Calculated change in volume per atom, substitution energy and distance to the site's neighbours of point defects in crystals that contain molybdenum

Values: change in volume per atom, substitution energy and distance to the site's neighbours of 12 point defects in crystals that contain molybdenum, obtained from SevenNet-l3i5 calculations run in SevenNet.

```
crystal	crystal structure	defect	change in volume (%)	substitution energy (eV)	mean distance to neighbours (Å)
WMoB4	R3m	Se-doped, cell of 24 atoms	4.887	3.48	2.0156
Ni2MoSi3	R3m	Sb-doped, cell of 24 atoms	3.026	0.96	2.4564
VMoB4	Pmmm	W-doped, cell of 24 atoms	1.483	1.74	2.4141
TaMo3N4	P-3m1	In-doped, cell of 32 atoms	1.306	2.33	2.3413
MoSi4C5	P3m1	Ga-doped, cell of 40 atoms	1.199	1.43	2.0212
NbMoCN	P3m1	Cl-doped, cell of 36 atoms	0.979	1.49	2.4088
OsMo3	Pm-3n	Au-doped, cell of 32 atoms	0.602	0.88	2.8470
IrMo3	Pm-3n	Ru-doped, cell of 32 atoms	0.349	0.44	2.8291
NbAl10Mo	R-3	Mn-doped, cell of 48 atoms	-0.462	0.79	2.7861
MoC	P6_3/mmc	V-doped, cell of 32 atoms	-0.815	-0.23	2.1661
WMoSi4	I4_1/amd	Cr-doped, cell of 24 atoms	-0.870	0.85	2.5896
MoN	P6_3mc	Cr-doped, cell of 32 atoms	-1.170	-0.01	2.1252
```

Se-doped WMoB4 has the highest substitution energy in the table, 3.48 eV, and V-doped MoC the lowest, -0.23 eV. The change in volume per atom mostly rises with the substitution energy: a higher substitution energy tends to come with a larger change in volume per atom. In-doped TaMo3N4 goes against this: its substitution energy is higher than that of Sb-doped Ni2MoSi3 (2.33 eV against 0.96 eV), yet its change in volume per atom is smaller (1.306 % against 3.026 %).